For 10 crystals of space group P2/m, we calculated the density of states near the Fermi level and Fermi velocity with WC, using FLEUR. The results are collected in the table below. All structures were first relaxed with PBE and then used as they were. No calculation was needed for the mean atomic mass, which is given by the formula.

| crystal | mean atomic mass (u) | DOS within 0.2 eV of the Fermi level (states/eV per atom) | mean Fermi velocity (×10⁵ m/s) |
|---|---|---|---|
| Mn2CoNi | 56.88 | 1.5 | 2.0 |
| CoNiCu2 | 61.18 | 1.1 | 2.5 |
| Fe2CoNi | 57.33 | 1.0 | 2.6 |
| Fe2CoPt | 91.43 | 1.0 | 2.7 |
| CoCu2Pt | 95.28 | 1.0 | 2.8 |
| AgW3 | 164.85 | 0.7 | 3.7 |
| AlCoCu2 | 53.25 | 0.6 | 3.8 |
| AlNiCu2 | 53.19 | 0.5 | 5.3 |
| TaRe2Mo | 162.33 | 0.8 | 5.3 |
| TaNbRe2 | 161.57 | 0.6 | 6.3 |

As a rule, the density of states near the Fermi level tends to be lower where the Fermi velocity is higher. An example that does not fit is TaRe2Mo, whose Fermi velocity (5.3 ×10⁵ m/s) is higher than that of AlCoCu2 (3.8 ×10⁵ m/s), although its density of states near the Fermi level (0.8 states/eV per atom) is higher than that of AlCoCu2 (0.6 states/eV per atom). Of all entries, TaNbRe2 has the highest Fermi velocity (6.3 ×10⁵ m/s), while Mn2CoNi has the lowest (2.0 ×10⁵ m/s).